### Computed density and band gap of crystals that contain oxygen

For 12 crystals that contain oxygen, we calculated density and band gap with PBEsol as implemented in the unnamed code, and the results are collected below.

```
crystal     structure  density (g/cm³)  band gap (eV)
PbO2           rutile            9.326           0.00
Ba3ZrPb2O9     P4/mmm            7.691           0.00
Mg2NbO3         P-3m1            5.436           0.00
TiNbO4          P-4m2            5.636           0.00
BaTiTeO2         I4mm            6.170           0.00
LaGdCuO4         I4mm            7.597           0.00
Cs4Ag3AuO4       Fmm2            5.894           1.37
MgZn2O3          Imm2            4.762           1.41
CaTiO3           Amm2            3.922           2.29
ZrSi2SnO8        P3m1            2.454           3.21
SrZrO3           Amm2            5.321           3.45
Ba2Al3GaO8         P3            4.377           3.74
```

The density and the band gap tend to move in opposite directions: where the density is higher, the band gap is mostly smaller. Look at Cs4Ag3AuO4 and Mg2NbO3 to see that the rule is not strict: Cs4Ag3AuO4 has a higher density (5.894 g/cm³ against 5.436 g/cm³), but a larger band gap (1.37 eV against 0.00 eV). At one end of the density range we find PbO2 with 9.326 g/cm³, and at the other end ZrSi2SnO8 with 2.454 g/cm³.

Measured band gaps are usually larger than those from PBEsol.